A comparison of electron affinity, ionisation energy and band gap among films with (110) faces

This section collects the electron affinity, ionisation energy and band gap of 17 films with (110) faces. Every value was obtained from LDA calculations carried out in VASP 6.6.1. All structures entering these calculations had previously been relaxed with PBE.

```
crystal        crystal structure                             film  electron affinity (eV)  ionisation energy (eV)  band gap (eV)
BP(110)                        –           11 Å, P at the surface                    5.58                     5.7          0.156
AlAs(110)            zinc blende                            6.1 Å                    5.25                     5.6          0.311
GaSb(110)            zinc blende                           11.0 Å                    4.37                     4.7          0.341
InSb(110)            zinc blende                           11.7 Å                    4.33                     4.7          0.411
GeSnH(110)                     –  9 Å, H-capped, H at the surface                    4.19                     4.7          0.465
Si3GeC2(110)              C222_1                            9.1 Å                    4.37                     4.8          0.472
GaAs(110)            zinc blende                           16.3 Å                    4.54                     5.1          0.548
Pb2SeS(110)               P4/mmm                            9.2 Å                    4.08                     4.7          0.650
ZnSe2(110)                  Pa-3                            9.0 Å                    4.69                     5.4          0.747
InP(110)             zinc blende                           10.5 Å                    4.46                     5.4          0.905
SnS(110)                    Pnma                            3.8 Å                    4.55                     5.5          0.933
GaP(110)             zinc blende                            7.8 Å                    4.38                     5.6          1.173
GeO2(110)                 rutile                           12.7 Å                    6.96                     8.2          1.264
CdS(110)             zinc blende                            6.3 Å                    4.52                     6.1          1.602
CdBiS2Br(110)               C2/m                            7.8 Å                    4.52                     6.4          1.868
SiGe(110)            zinc blende                  4.0 Å, H-capped                    3.10                     5.2          2.059
SiGeO4(110)               C222_1                           15.2 Å                    4.77                     8.6          3.795
```

Comparing ZnSe2(110) with SiGeO4(110) is instructive here: their electron affinity differs only slightly, 4.69 eV against 4.77 eV, while their ionisation energy is clearly different, 5.4 eV against 8.6 eV. Sorting the crystals by electron affinity reveals a general tendency for the ionisation energy to be higher where the electron affinity is larger. Comparing GaSb(110) with SiGe(110) shows a departure from the tendency: GaSb(110) has the larger electron affinity (4.37 eV versus 3.10 eV) but the lower ionisation energy (4.7 eV versus 5.2 eV). GaAs(110) and GaP(110) also go against the tendency. Although the electron affinity of GaAs(110) is larger (4.54 eV compared with 4.38 eV for GaP(110)), its ionisation energy of 5.1 eV is lower than the 5.6 eV found for GaP(110).